### Crystals of two elements: elastic constant C33, transverse speed of sound and elastic constant C44

The table below lists the elastic constant C33, transverse speed of sound and elastic constant C44 of 6 crystals of two elements, calculated with PBE in the unnamed code. The mean atomic mass in the table is not a result of the calculations but follows directly from the formula.

```
crystal        C33 (GPa)  transverse speed of sound (km/s)  mean atomic mass (u)  C44 (GPa)
VN (WC type)         892                               6.4                    32     267.88
NbN (I4_1md)         608                               5.3                    53     209.82
Ga2O3 (R-3c)         323                               3.7                    37      70.91
WSn2 (P6_422)        244                               2.4                   140      59.32
CdO (P6_3mc)         126                               1.7                    64      16.55
CdS (P6_3mc)          87                               1.9                    72      15.10
```

In the table, VN has the highest elastic constant C44 and CdS the lowest, with values of 267.88 GPa and 15.10 GPa respectively. Sorted by elastic constant C33 or sorted by elastic constant C44, the crystals appear in one and the same order.